Below you will find 19 crystals of two elements. Their band gaps were computed with r2SCAN in VASP 6.6.1. Structure relaxation was done beforehand, using rVV10. We list the mean atomic mass for reference. It is obtained from the formula alone.

| crystal | structure | band gap (eV) | mean atomic mass (u) |
|---|---|---|---|
| PbI2 | P6_3mc | 2.56 | 154 |
| WTe2 | P6_3/mmc | 0.92 | 146 |
| PbBr2 | P6_3mc | 2.89 | 122 |
| MoTe2 | P6_3/mmc | 0.82 | 117 |
| WSe2 | P6_3/mmc | 1.10 | 114 |
| PbO | P4/nmm | 1.58 | 112 |
| CoI2 | C2/m | 0.47 | 104 |
| NiI2 | C2/m | 0.98 | 104 |
| NbSe2 | P-3m1 | 0.00 | 84 |
| WO2 | P6_3/mmc | 1.02 | 72 |
| CrSe2 | P-3m1 | 0.00 | 70 |
| VSe2 | P-3m1 | 0.00 | 70 |
| SnO | P4/nmm | 0.52 | 67 |
| GeS | Ibam | 0.00 | 52 |
| GeS | rock salt | 0.16 | 52 |
| GeS | NiAs type | 0.00 | 52 |
| MgCl2 | CdI2 type | 6.18 | 32 |
| SiP | C2/m | 1.14 | 30 |
| BN | P6_3/mmc | 4.22 | 12 |

We do not see any clear link between band gap and mean atomic mass for these crystals.